### Crystals of space group Pnma: density of states near the Fermi level and lattice parameter c

The density of states near the Fermi level and lattice parameter c of 6 crystals of space group Pnma were calculated with PBEsol in ABINIT and are gathered in the table that follows.

| crystal | DOS within 0.2 eV of the Fermi level (states/eV per atom) | c (Å) |
|---|---|---|
| ZrNi | 0.737 | 5.046 |
| NiGe | 0.274 | 5.740 |
| ZrSi | 0.263 | 5.278 |
| YNi | 0.742 | 5.405 |
| PdB | 0.380 | 4.269 |
| NiB | 0.408 | 3.922 |

No consistent pattern links the lattice parameter c to the density of states near the Fermi level among these crystals. The density of states near the Fermi level ranges from 0.263 states/eV per atom for ZrSi to 0.742 states/eV per atom for YNi.